The table lists the density and lattice parameter a of 7 crystals of space group Pm-3m that contain carbon, calculated with PBEsol in VASP.

| crystal | density (g/cm³) | a (Å) |
|---|---|---|
| Rh3GaC | 10.16 | 3.996 |
| NbRu3C | 10.52 | 4.008 |
| CdPt3C | 16.19 | 4.176 |
| LaRh3C | 10.34 | 4.195 |
| Pd3PbC | 11.88 | 4.222 |
| Mg3SiC | 2.31 | 4.329 |
| Ta4C3 | 14.76 | 4.407 |

In this table, the lattice parameter a and the density show no clear relation. The largest lattice parameter a in the table belongs to Ta4C3, at 4.407 Å, and the smallest to Rh3GaC, at 3.996 Å.